### Films that contain carbon: surface energy and mean nearest-neighbour distance

The table below lists the surface energy and mean nearest-neighbour distance of 11 films that contain carbon, all of which I calculated with PBE in GPAW.

| crystal | crystal structure | film | surface energy (J/m²) | mean nearest-neighbour distance (Å) |
|---|---|---|---|---|
| In2TeC(11-20) | R3m | 6.0 Å | 0.53 | 2.35 |
| Si2GeSnC2(100) | I-4m2 | 3.5 Å | 0.75 | 1.97 |
| NbC(001) | rock salt | 9.0 Å | 1.43 | 2.14 |
| HfSiC2(11-20) | R3m | 6.6 Å | 1.50 | 1.93 |
| HfTaC2(110) | P4/mmm | 9.1 Å | 1.52 | 2.21 |
| TaSiC2(10-10) | P6_3mc | 11.1 Å | 1.52 | 1.93 |
| SiC2(11-20) | P3m1 | 8.8 Å | 1.99 | 1.67 |
| TaGaC2(11-20) | R3m | 5.2 Å | 2.02 | 1.99 |
| TiNbAlC(11-20) | P-6m2 | 7.7 Å | 2.55 | 2.26 |
| NbVC(11-20) | P3m1 | 4.5 Å | 3.01 | 2.02 |
| Ta2VC3(10-10) | P-3m1 | 5.4 Å | 3.25 | 2.01 |

The surface energy ranges from 0.53 J/m² for In2TeC(11-20) to 3.25 J/m² for Ta2VC3(10-10). The surface energy does not follow the mean nearest-neighbour distance in any clear way here. A near match in mean nearest-neighbour distance (1.99 Å for TaGaC2(11-20), 2.01 Å for Ta2VC3(10-10)) does not bring a match in surface energy, which is 2.02 J/m² and 3.25 J/m² respectively.